Each row gives the minimum optical phonon frequency, refractive index and minimum direct gap of one of 6 crystals of space group Fmm2, as calculated with PBEsol in VASP 6.6.1.

```
crystal,min. optical phonon at Γ (cm⁻¹),long-wavelength refractive index,minimum direct gap (eV)
HfSi3O8,-56.73,1.462,4.956
Si3SnO8,-127.32,1.463,3.495
ZrSi3O8,-63.48,1.475,4.961
Na4Mg2SeS3,96.94,1.900,2.557
MgZnO2,107.23,1.949,1.750
Mg2Cd2Te3Se,41.58,2.605,1.344
```

Of all entries, ZrSi3O8 has the largest minimum direct gap, at 4.961 eV, and Mg2Cd2Te3Se the smallest, at 1.344 eV. Where the minimum direct gap is larger, the refractive index is mostly lower. The tendency fails for ZrSi3O8 and HfSi3O8. Although ZrSi3O8 has the larger minimum direct gap (4.961 eV against 4.956 eV), its refractive index is higher (1.475 against 1.462). The 3 crystals that contain silicon have a mean minimum direct gap of 4.471 eV, the others one of 1.884 eV.

In the table, a negative phonon frequency stands for an imaginary one, and any imaginary frequency means the structure is unstable as given.